Table of density of states near the Fermi level, mean nearest-neighbour distance and maximum zone-centre phonon frequency without LO shift for crystals of space group Fd-3m

The table covers 9 crystals of space group Fd-3m. Their density of states near the Fermi level, mean nearest-neighbour distance and maximum zone-centre phonon frequency without LO shift were obtained from calculations with r2SCAN in VASP 6.6.1. Mean atomic masses are taken from the chemical formula, not calculated.

| crystal | DOS within 0.2 eV of the Fermi level (states/eV per atom) | mean nearest-neighbour distance (Å) | mean atomic mass (u) | max. phonon at Γ, no LO shift (cm⁻¹) |
|---|---|---|---|---|
| Co | 0.8 | 2.42 | 58.9 | 447.3 |
| VW | 0.9 | 2.67 | 117.4 | 293.5 |
| Ir | 1.7 | 2.68 | 192.2 | 321.6 |
| LiAl | 0.1 | 2.75 | 17.0 | 367.9 |
| NbW | 0.7 | 2.79 | 138.4 | 252.5 |
| TaW | 0.7 | 2.80 | 182.4 | 197.3 |
| Nb | 1.0 | 2.86 | 92.9 | 343.4 |
| CdAg | 0.2 | 2.91 | 110.1 | 133.0 |
| MgCd | 0.4 | 3.02 | 68.4 | 226.2 |

The maximum zone-centre phonon frequency without LO shift ranges from 133.0 cm⁻¹ for CdAg to 447.3 cm⁻¹ for Co. Where the mean nearest-neighbour distance is larger, the maximum zone-centre phonon frequency without LO shift is usually lower. The trend does not hold for LiAl compared with VW. With a mean nearest-neighbour distance of 2.75 Å against 2.67 Å, LiAl still has the higher maximum zone-centre phonon frequency without LO shift, 367.9 cm⁻¹ against 293.5 cm⁻¹. In the series VW 293.5 cm⁻¹, NbW 252.5 cm⁻¹, TaW 197.3 cm⁻¹, one element moves down its group, and the maximum zone-centre phonon frequency without LO shift falls at each step.